## Calculated elastic constant C11 and Poisson's ratio of crystals of the CsCl type

For each of 10 crystals of the CsCl type, we calculated the elastic constant C11 and Poisson's ratio with AM05, using VASP 6.6.1, and the results are collected in the table below.

| crystal | C11 (GPa) | Poisson's ratio |
|---|---|---|
| OsSi | 641.6 | 0.2986 |
| RuGe | 447.2 | 0.3414 |
| HfOs | 442.8 | 0.2785 |
| HfRu | 410.8 | 0.2878 |
| ZrRu | 359.7 | 0.3085 |
| ScRu | 253.3 | 0.3356 |
| CuPd | 205.6 | 0.3667 |
| AuPd | 191.4 | 0.3998 |
| ZnCu | 141.5 | 0.3680 |
| CdCu | 118.8 | 0.3606 |

If you sort the table by elastic constant C11, you will find that a higher elastic constant C11 generally means a lower Poisson's ratio. OsSi and HfOs are an example that does not fit. Although the elastic constant C11 of OsSi is higher (641.6 GPa, versus 442.8 GPa for HfOs), its Poisson's ratio is higher (0.2986, versus 0.2785). The elastic constant C11 is highest for OsSi (641.6 GPa) and lowest for CdCu (118.8 GPa). If we separate out the 3 crystals that contain copper, their elastic constant C11 averages 155.3 GPa, against 392.4 GPa for the others.